# Calculated volume per atom and density of crystals that contain niobium

Each row of the table is one of 10 crystals that contain niobium. The columns give the volume per atom and density from r2SCAN calculations. The unnamed code was used for all of them.

| crystal | volume per atom (Å³) | density (g/cm³) |
|---|---|---|
| NbH2 (P6_3/mmc) | 7.89 | 6.66 |
| Nb2H3 (P-3m1) | 8.75 | 7.17 |
| LiNbO3 (R3c) | 10.58 | 4.64 |
| NbP2 (cubic Laves) | 14.43 | 5.94 |
| NbSi2 (P6_422) | 14.56 | 5.67 |
| NbRu (P4/mmm) | 15.78 | 10.21 |
| NbP (I4_1md) | 15.96 | 6.44 |
| Nb3Sn (Cu3Au type) | 18.77 | 8.79 |
| NbP (zinc blende) | 21.60 | 4.76 |
| NbTe (Imm2) | 32.23 | 5.68 |

The density does not follow the volume per atom in any clear way. Neither rises nor falls with the other. One rule links the quantities. Density equals mean atomic mass over volume per atom. In u and Å³, a factor of 1.6605 converts the result to g/cm³. Of all crystals in the table, NbTe has the largest volume per atom, at 32.23 Å³. The smallest volume per atom belongs to NbH2, at 7.89 Å³. The volume per atom of NbRu is 15.78 Å³, and that of NbP (I4_1md) is 15.96 Å³. These are close. The density is not: 10.21 g/cm³ for NbRu, 6.44 g/cm³ for NbP (I4_1md).